Listed below are effective electron mass and formation energy for 6 crystals of space group Pc. None of the values is measured, since all come from LDA calculations in VASP 6.6.1.

```
crystal    electron mass (mₑ)  formation energy (eV/atom)
Mg2SiGeN4                 0.3                       -1.21
GeSeS                     0.5                       -0.29
HfGeO4                    0.6                       -3.02
ZrHfO4                    1.3                       -3.94
SnSiO4                    0.6                       -2.37
Zn2SiGeN4                 0.3                       -0.82
```

GeSeS shows the highest formation energy in the table, with -0.29 eV/atom. ZrHfO4 lies at the other end, with -3.94 eV/atom. The data show a tendency for the formation energy and the effective electron mass to move in opposite directions. A crystal with a higher formation energy mostly has a smaller effective electron mass. The trend does not hold for GeSeS relative to Mg2SiGeN4. The formation energy is higher for GeSeS (-0.29 eV/atom) than for Mg2SiGeN4 (-1.21 eV/atom). The effective electron mass of GeSeS (0.5 mₑ) is nonetheless larger than that of Mg2SiGeN4 (0.3 mₑ). Crystals that contain oxygen number 3 in this table. Their mean formation energy is -3.11 eV/atom, compared with -0.77 eV/atom for the others.